### Table: minimum optical phonon frequency and elastic constant C11 of crystals of space group R3m

The table below gives the minimum optical phonon frequency and elastic constant C11 of 8 crystals of space group R3m, all calculated with PBEsol in VASP 6.6.1.

```
crystal     min. optical phonon at Γ (cm⁻¹)  C11 (GPa)
YAlN2                                131.18      206.0
InAsO3                               112.50      156.9
MgPbSeS                               74.26       99.7
ZrHf2CN                               66.27      316.4
Al2Ga2InP5                            46.66      147.7
MgCd3Se2S2                            29.94       82.2
AlGa2InSb4                            29.70       87.5
Zn5Te4Se                              29.22       90.6
```

Of all the crystals here, YAlN2 has the highest minimum optical phonon frequency (131.18 cm⁻¹) and Zn5Te4Se the lowest (29.22 cm⁻¹). If you compare two crystals, the one with the higher elastic constant C11 usually has the higher minimum optical phonon frequency as well. Take ZrHf2CN and InAsO3, which do not fit: the elastic constant C11 of ZrHf2CN is higher (316.4 GPa, against 156.9 GPa for InAsO3), whilst its minimum optical phonon frequency is lower (66.27 cm⁻¹, against 112.50 cm⁻¹). The same happens with Zn5Te4Se and MgCd3Se2S2. Zn5Te4Se has the higher elastic constant C11, at 90.6 GPa compared with 82.2 GPa, and yet its minimum optical phonon frequency is lower, at 29.22 cm⁻¹ compared with 29.94 cm⁻¹ for MgCd3Se2S2.